### Calculated change in volume per atom, substitution energy and distance to the site's neighbours of chlorine-doped crystals

Below are 8 chlorine-doped crystals with their change in volume per atom, substitution energy and distance to the site's neighbours. Each value was computed in SevenNet at the SevenNet-l3i5 level.

| crystal | crystal structure | defect | change in volume (%) | substitution energy (eV) | mean distance to neighbours (Å) |
|---|---|---|---|---|---|
| MgO | R-3m | Cl-doped, −2.4% biaxial strain in the (111) plane, cell of 32 atoms | 3.15 | 6.4 | 2.2799 |
| TiN | rock salt | Cl-doped, cell of 32 atoms | 3.49 | 3.6 | 2.3463 |
| Ge2N2O | Cmc2_1 | Cl-doped, cell of 30 atoms | 3.93 | 2.5 | 2.3467 |
| Mg4ZnO5 | R-3m | Cl-doped, cell of 40 atoms | 4.03 | 4.7 | 2.3716 |
| NbMoCN | P3m1 | Cl-doped, cell of 36 atoms | 0.98 | 1.5 | 2.4088 |
| NbRuO4 | Cmmm | Cl-doped, cell of 24 atoms | 3.44 | 2.7 | 2.4219 |
| Mg2SeS | P3m1 | Cl-doped, cell of 32 atoms | −0.24 | −0.4 | 2.6368 |
| ThSiS | I4/mmm | Cl-doped, cell of 30 atoms | 0.24 | 0.3 | 2.9676 |

A larger distance to the site's neighbours usually goes with a lower substitution energy in this table. Cl-doped Mg4ZnO5 goes against this. Its distance to the site's neighbours is larger than that of Cl-doped TiN (2.3716 Å against 2.3463 Å). Yet its substitution energy is higher (4.7 eV against 3.6 eV). The 4 crystals that contain oxygen have a mean substitution energy of 4.1 eV. The rest average 1.2 eV.

Each defect is neutral. Its energy counts atoms as exchanged with the pure elements.